# Formation energies of crystals that contain gallium

This exercise uses 7 crystals that contain gallium. Their formation energies come from calculations with PBEsol in ABINIT. The mean atomic mass does not come from the calculations. It is found from the formula alone.

```
crystal            mean atomic mass (u)  formation energy (eV/atom)
Al2GaInO6 (P-6m2)                  33.5                     -2.0738
GaInO3 (C2/m)                      46.5                     -1.6844
Al2Ga2As3N (Amm2)                  54.0                     -0.2822
AlGa2SbP2 (I-4m2)                  58.4                     -0.3079
Ga4Sb2AsP (P3m1)                   78.5                     -0.1736
Ga4Sb2AsP (R3m)                    78.5                     -0.1801
Ga5Sb4P (I-4)                      86.7                     -0.1630
```

The formation energy ranges from -2.0738 eV/atom for Al2GaInO6 to -0.1630 eV/atom for Ga5Sb4P. Sort the crystals by mean atomic mass. The formation energy then mostly grows as well. So a higher mean atomic mass tends to mean a higher formation energy. Compare AlGa2SbP2 and Al2Ga2As3N. The mean atomic mass is higher for AlGa2SbP2, 58.4 u against 54.0 u. Still, the formation energy of AlGa2SbP2 is lower, -0.3079 eV/atom against -0.2822 eV/atom. Take the 4 crystals that contain antimony. Their formation energy is -0.2061 eV/atom on average. The remaining crystals average -1.3468 eV/atom.